Crystals that contain phosphorus: density and volume per atom

The following density and volume per atom of 9 crystals that contain phosphorus come from calculations I ran in UPET with PET-OMAD-S.

| crystal | structure | density (g/cm³) | volume per atom (Å³) |
|---|---|---|---|
| Al5GaP6 | P3m1 | 2.648 | 20.41 |
| Zn4Si3SnP8 | C2 | 3.777 | 19.57 |
| AlSbPN | P3m1 | 4.239 | 18.97 |
| In2BP3 | P3m1 | 4.492 | 20.54 |
| Ga4SbP3 | Amm2 | 4.650 | 22.03 |
| LaFe4P12 | Im-3 | 5.232 | 13.70 |
| Zn3AsP | Cmme | 5.331 | 18.82 |
| Ga4PN3 | P-43m | 5.476 | 13.34 |
| TaAsP | P4/mmm | 10.457 | 15.18 |

As a rule, a larger volume per atom goes with a lower density here, with some exceptions. Ga4SbP3 and Zn4Si3SnP8 go against this: Ga4SbP3 has the larger volume per atom of the two (22.03 Å³ against 19.57 Å³), yet its density is higher (4.650 g/cm³ against 3.777 g/cm³). Ga4SbP3 is denser than Zn4Si3SnP8 even though its volume per atom is larger. The reason is that its atoms are heavier on average, 61.7 u against 44.5 u, and density is the mean atomic mass divided by the volume per atom.